Listed below are 15 crystals that contain antimony. For each, the Fermi velocity and formation energy were obtained by calculation with PBE+D3(BJ) in CP2K 2026.2.

\begin{tabular}{lrrr}
\hline
crystal & structure & mean Fermi velocity (×10⁵ m/s) & formation energy (eV/atom) \\
\hline
NaSb & zinc blende & 3.3 & 0.696 \\
Cd2SbCl & R3m & 3.7 & -0.298 \\
AlBSbAs & R3m & 4.1 & 0.067 \\
AuSbSeS & R3m & 4.2 & 0.081 \\
NaSb & rock salt & 5.4 & 0.221 \\
GaSbAsN & Pmm2 & 5.4 & 0.236 \\
BiSb & zinc blende & 5.8 & 0.365 \\
BiSb & NiAs type & 6.8 & 0.083 \\
GaInSbN & Pmm2 & 7.5 & 0.081 \\
AgAu2Sb & P-6m2 & 8.2 & 0.115 \\
GaSb & Cmcm & 10.0 & -0.006 \\
Li2InSb & P4/mmm & 10.5 & -0.373 \\
GaSb & P4/mmm & 10.7 & 0.119 \\
GaSb & rock salt & 11.6 & 0.020 \\
Al3Sb & I4/mmm & 12.0 & 0.222 \\
\hline
\end{tabular}

Of all crystals listed, Al3Sb has the highest Fermi velocity (12.0 ×10⁵ m/s) and NaSb (zinc blende) the lowest (3.3 ×10⁵ m/s). A relation between the formation energy and the Fermi velocity is not apparent from these data.

With almost equal formation energy, at 0.221 eV/atom for NaSb (rock salt) and 0.222 eV/atom for Al3Sb, the two crystals differ distinctly in Fermi velocity, at 5.4 ×10⁵ m/s and 12.0 ×10⁵ m/s respectively. A mean Fermi velocity of 9.0 ×10⁵ m/s is found for the 5 crystals that contain gallium, and one of 6.4 ×10⁵ m/s for the rest.